### Point defects in crystals that contain nitrogen: defect formation energy and outward shift of the neighbours

The following 14 point defects in crystals that contain nitrogen are listed with their defect formation energy and outward shift of the neighbours, as calculated with PET-OMat-S+D3(BJ) in the program UPET 0.3.1.

| crystal | crystal structure | defect | defect formation energy (eV) | mean outward shift of neighbours (Å) |
|---|---|---|---|---|
| Si2GeSn3N8 | Pm | Si-on-Sn antisite (site 2 of 3), cell of 28 atoms | −2.670 | −0.24 |
| Si3Ge2SnN8 | Pm | N vacancy (site 5 of 8), cell of 27 atoms | 2.699 | −0.06 |
| ScAl2In3N6 | Cm | Al-on-In antisite (site 3 of 3), cell of 36 atoms | −2.483 | −0.22 |
| Y2Sc2AlN5 | R-3m | Sc vacancy, cell of 29 atoms | 9.932 | 0.16 |
| Sc3Ga2InN6 | P3m1 | Ga vacancy (site 1 of 2), cell of 47 atoms | 5.162 | 0.12 |
| AlGaInN3 | P3m1 | Ga vacancy, −1.5% biaxial strain in the (0001) plane, cell of 23 atoms | 7.026 | 0.20 |
| ScAlInN3 | P3m1 | Al vacancy, cell of 23 atoms | 7.450 | 0.14 |
| SiGe5N8 | Cc | N vacancy (site 5 of 8), cell of 27 atoms | 3.470 | −0.05 |
| AlBPN | P-6m2 | B-on-P antisite, cell of 48 atoms | 1.542 | −0.15 |
| YSc5In2N8 | R3m | In vacancy (site 2 of 2), cell of 47 atoms | 4.767 | 0.10 |
| AlGaIn2N4 | P3m1 | In vacancy (site 1 of 2), cell of 31 atoms | 6.147 | 0.10 |
| Sc3AlN4 | P-43m | Al-on-Sc antisite, cell of 32 atoms | 0.746 | −0.14 |
| Si3Ge3N8 | R-3m | Ge-on-Si antisite (4-fold site), cell of 28 atoms | 2.019 | 0.07 |
| Si2GeN4 | Imma | Ge vacancy, cell of 27 atoms | 6.855 | 0.08 |

The outward shift of the neighbours generally follows the defect formation energy. A higher defect formation energy usually comes with a larger outward shift of the neighbours, though not in every case. One counterexample is the Ge vacancy in Si2GeN4, whose defect formation energy of 6.855 eV is higher than that of the Ga vacancy in Sc3Ga2InN6 (5.162 eV), although its outward shift of the neighbours, 0.08 Å, is smaller than the 0.12 Å of the Ga vacancy in Sc3Ga2InN6. Of the crystals in the table, the Sc vacancy in Y2Sc2AlN5 has the highest defect formation energy at 9.932 eV, and the Si-on-Sn antisite in Si2GeSn3N8 has the lowest, at −2.670 eV. All defects considered are neutral. Their energies refer to atoms exchanged with the pure elements.